# Crystals of space group I4/mmm: calculated product of resistivity and mean free path, basal-plane Drude plasma energy and volume per atom

For 13 crystals of space group I4/mmm, the product of resistivity and mean free path, basal-plane Drude plasma energy and volume per atom given below were obtained from PBEsol calculations performed in VASP 6.6.1. The mean atomic mass is not a result of the calculations but follows directly from the chemical formula.

```
crystal   resistivity × mean free path (×10⁻¹⁶ Ω m²)  basal-plane Drude plasma energy (eV)  volume per atom (Å³)  mean atomic mass (u)
LaRu2Ge2                                      16.212                                 3.237                18.322                  97.3
LiTi2                                         14.447                                 3.530                17.700                  34.2
TiIn2                                         23.302                                 3.546                20.599                  92.5
Ti2Zn                                          9.678                                 4.226                15.532                  53.7
YNi2Ge2                                       11.153                                 4.331                15.620                  70.3
TlNi2Se2                                      11.536                                 4.473                19.077                  95.9
LaAu2Ge2                                      17.270                                 4.663                20.346                 135.6
Ti2Pd                                         11.180                                 4.749                15.514                  67.4
Mn2NiPd                                        9.966                                 5.213                13.210                  68.7
AgPd3                                          7.751                                 5.332                15.009                 106.8
Ti3CN2                                         8.299                                 6.739                 9.494                  30.6
Hf2TiCN2                                      10.070                                 7.239                11.004                  74.1
AgW2                                           7.987                                 7.588                15.912                 158.5
```

The product of resistivity and mean free path ranges from 7.751 ×10⁻¹⁶ Ω m² for AgPd3 to 23.302 ×10⁻¹⁶ Ω m² for TiIn2. The data show a tendency for the volume per atom to be larger in crystals whose product of resistivity and mean free path is larger. Comparing Hf2TiCN2 with AgW2 gives a counterexample. The product of resistivity and mean free path of Hf2TiCN2 (10.070 ×10⁻¹⁶ Ω m²) exceeds that of AgW2 (7.987 ×10⁻¹⁶ Ω m²), while the volume per atom of Hf2TiCN2 (11.004 Å³) is smaller than that of AgW2 (15.912 Å³). A similar departure occurs for Ti3CN2 and AgPd3. Although Ti3CN2 has the larger product of resistivity and mean free path (8.299 ×10⁻¹⁶ Ω m², compared with 7.751 ×10⁻¹⁶ Ω m² for AgPd3), the volume per atom of Ti3CN2 is smaller, at 9.494 Å³ against 15.009 Å³.